I calculated the bulk modulus, Young's modulus and elastic constant C11 of 18 crystals that contain oxygen with RPBE in SIESTA. The results are in the table.

| crystal | structure | bulk modulus (GPa) | Young's modulus (GPa) | C11 (GPa) |
|---|---|---|---|---|
| SiO2 | P4_12_12 | 23.89 | 77.25 | 71.3 |
| TaNbAg2O6 | R3 | 119.58 | 89.31 | 182.8 |
| ScGaCu2O4 | P-3m1 | 124.87 | 119.19 | 184.9 |
| LaSc3O6 | R3 | 136.26 | 170.29 | 258.7 |
| SrZrO3 | cubic perovskite | 142.51 | 218.30 | 286.3 |
| ScInO3 | R32 | 147.18 | 164.31 | 254.6 |
| ZrSnO3 | cubic perovskite | 147.23 | 185.22 | 268.0 |
| Ba2TaAlO6 | Fm-3m | 148.94 | 232.33 | 228.8 |
| SrTiO3 | cubic perovskite | 150.81 | 251.84 | 282.4 |
| Cs2TaNbO6 | P4/mmm | 151.02 | 262.32 | 294.0 |
| ZrGeO3 | cubic perovskite | 156.84 | 183.80 | 297.0 |
| Sc3AlO6 | R3 | 168.86 | 216.03 | 313.1 |
| ScAlO3 | R3c | 169.18 | 247.14 | 350.6 |
| Na2TaNbO6 | P4/mmm | 182.30 | 266.58 | 410.0 |
| ZrO2 | P4_2/mnm | 187.49 | 235.18 | 232.0 |
| Al2O3 | R-3c | 221.94 | 360.37 | 431.2 |
| WO3 | ReO3 type | 227.23 | 319.97 | 600.6 |
| SiO2 | rutile | 259.90 | 471.36 | 373.6 |

On the whole, the Young's modulus is higher where the bulk modulus is higher. ZrGeO3 and SrZrO3 go against this. The bulk modulus of ZrGeO3 is higher (156.84 GPa against 142.51 GPa), but its Young's modulus is lower (183.80 GPa against 218.30 GPa).